Results for films with (001) faces: ionisation energy, band gap and electron affinity

Listed are 13 films with (001) faces with their ionisation energy, band gap and electron affinity, as calculated by PBE in SIESTA. Prior to these calculations, the structures had been relaxed with PBEsol.

| crystal | crystal structure | film | ionisation energy (eV) | band gap (eV) | electron affinity (eV) |
|---|---|---|---|---|---|
| Mg6SiGe2(001) | Immm | 20.2 Å | 3.6 | 0.38 | 3.265 |
| Si3Ge2(001) | C2/m | 10.6 Å, H-capped | 4.7 | 1.13 | 3.599 |
| NaVO3(001) | C2/c | 5.5 Å | 7.1 | 3.26 | 3.814 |
| SiSn(001) | Pmma | 6.0 Å, H-capped | 4.9 | 1.10 | 3.827 |
| TaNO(001) | C2/m | 6.4 Å | 5.9 | 1.89 | 3.986 |
| ZrS2(001) | P2_1/c | 15.6 Å | 5.3 | 0.90 | 4.397 |
| TiO2(001) | I4_1/amd | 7.2 Å | 6.0 | 1.56 | 4.448 |
| Zn3W3Se4O8(001) | – | 7 Å, Se at the surface | 4.8 | 0.32 | 4.521 |
| SiO2(001) | rutile | 6.7 Å | 6.8 | 2.22 | 4.567 |
| MgTa2O6(001) | P4_2/mnm | 18.4 Å | 7.3 | 2.70 | 4.603 |
| RuWO4(001) | P-42_1m | 11.3 Å | 5.2 | 0.18 | 4.980 |
| Al2Ga2GeO8(001) | C2/m | 22.9 Å | 6.7 | 1.46 | 5.196 |
| AgO(001) | I4_1/a | 11.5 Å | 5.8 | 0.25 | 5.536 |

- The band gap is largest for NaVO3(001), with 3.26 eV, and smallest for RuWO4(001), with 0.18 eV.
- On the whole, the ionisation energy is higher where the band gap is larger, although the tendency is not strict.
- An exception is seen for Si3Ge2(001) and AgO(001): Si3Ge2(001) has the larger band gap of the two (1.13 eV against 0.25 eV), yet its ionisation energy is lower (4.7 eV against 5.8 eV).